The table gives the density, formation energy and volume per atom calculated for 8 crystals of space group Cm. The calculations were performed with VASP 6.6.1 at the r2SCAN level. The mean atomic mass in the table is not a result of the calculations but follows directly from the chemical formula.

\begin{tabular}{lrrrr}
\hline
crystal & density (g/cm³) & mean atomic mass (u) & formation energy (eV/atom) & volume per atom (Å³) \\
\hline
Ti2TaVO8 & 5.086 & 38.0 & -3.1465 & 12.4 \\
ZrTiN2 & 6.345 & 41.8 & -1.9267 & 10.9 \\
Al4In2As3N3 & 4.790 & 50.4 & -0.5896 & 17.5 \\
AlGa2InSb2As2 & 5.140 & 84.3 & -0.3347 & 27.2 \\
Si5Ge5Sn2 & 4.380 & 61.7 & 0.0943 & 23.4 \\
HfSi2Ge2C & 6.095 & 65.3 & 0.1484 & 17.8 \\
Si5Ge3SnC3 & 4.471 & 42.8 & 0.2583 & 15.9 \\
Si3Ge2Sn3C4 & 5.313 & 52.8 & 0.5081 & 16.5 \\
\hline
\end{tabular}

- The largest volume per atom in the table is found for AlGa2InSb2As2 (27.2 Å³), and the smallest for ZrTiN2 (10.9 Å³).
- A higher mean atomic mass is generally accompanied by a larger volume per atom, although the trend is not strict.
- This tendency does not hold for ZrTiN2 and Ti2TaVO8. Although ZrTiN2 has the higher mean atomic mass of the two (41.8 u against 38.0 u), its volume per atom, 10.9 Å³, is smaller than that of Ti2TaVO8, 12.4 Å³.